### On the Young's modulus and longitudinal speed of sound of crystals that contain niobium

Each of the 12 crystals that contain niobium in the table has been treated with PBEsol in the unnamed plane-wave code, and the Young's modulus and longitudinal speed of sound given there are the results of these calculations.

| crystal | Young's modulus (GPa) | longitudinal speed of sound (km/s) |
|---|---|---|
| RbK2Nb3O9 (P3m1) | 111.1 | 5.96 |
| Li7NbO6 (R3) | 146.7 | 7.55 |
| YNbO4 (P2_1) | 200.9 | 6.61 |
| NbGaO4 (P2/c) | 208.9 | 7.23 |
| Nb6CoRh (Pm-3) | 237.6 | 6.03 |
| Hf2Nb4C3 (C2/m) | 265.6 | 5.90 |
| Nb2AsP (Imm2) | 271.5 | 6.70 |
| Zr3NbO8 (Pmmm) | 277.9 | 7.90 |
| NbMoSi (P-62m) | 309.6 | 7.04 |
| Ti2NbMoN4 (Cmmm) | 399.9 | 8.56 |
| Nb2VCN2 (I4/mmm) | 403.6 | 7.93 |
| TaNb4CN4 (P3m1) | 514.5 | 7.96 |

Crystals with a higher Young's modulus tend to have a higher longitudinal speed of sound as well. A comparison of Hf2Nb4C3 with Li7NbO6 runs the other way. With 265.6 GPa against 146.7 GPa, the Young's modulus of Hf2Nb4C3 is higher, while its longitudinal speed of sound, 5.90 km/s against 7.55 km/s, is lower. Another departure concerns Nb2AsP, whose Young's modulus of 271.5 GPa is higher than the 208.9 GPa of NbGaO4. Even so, the longitudinal speed of sound of Nb2AsP (6.70 km/s) is lower than that of NbGaO4 (7.23 km/s). Splitting the table, one finds a mean Young's modulus of 439.3 GPa among the 3 crystals that contain nitrogen and of 225.5 GPa among the others. At the upper end of the Young's modulus values stands TaNb4CN4 with 514.5 GPa. The lower end is held by RbK2Nb3O9, with 111.1 GPa.